Here are 6 crystals that contain lithium with their maximum atomic spin moments. These values come from PBEsol calculations run in FLEUR MaX-R8.1. The crystal structures were relaxed beforehand with r2SCAN, not with the method used for these values. The mean atomic mass isn't a calculated result. It follows directly from the chemical formula.

\begin{tabular}{lrrr}
\hline
crystal & structure & max. spin moment of an atom (μB) & mean atomic mass (u) \\
\hline
Li3Fe3PtO8 & R-3m & 3.893 & 34.1 \\
Li3Fe3PdO8 & R-3m & 3.907 & 28.2 \\
Li2Mn3GaO8 & R-3m & 2.375 & 26.9 \\
Li3Fe3NiO8 & R-3m & 3.545 & 25.0 \\
LiNiO2 & R-3m & 0.761 & 24.4 \\
Li2MnN2 & P-3m1 & 2.701 & 19.4 \\
\hline
\end{tabular}

The maximum atomic spin moment ranges from 0.761 μB for LiNiO2 up to 3.907 μB for Li3Fe3PdO8. Looking down the columns, crystals with a higher mean atomic mass usually also show a larger maximum atomic spin moment. Li3Fe3PtO8 and Li3Fe3PdO8 go against the trend. The mean atomic mass is higher for Li3Fe3PtO8 (34.1 u versus 28.2 u), but the maximum atomic spin moment of Li3Fe3PtO8 (3.893 μB) is smaller than that of Li3Fe3PdO8 (3.907 μB). The 3 crystals that contain iron have a mean maximum atomic spin moment of 3.782 μB, and the rest have a mean of 1.946 μB. The series Li3Fe3NiO8 3.545 μB, Li3Fe3PdO8 3.907 μB, Li3Fe3PtO8 3.893 μB swaps a single element for the next one down its group, but the maximum atomic spin moment neither rises nor falls all the way.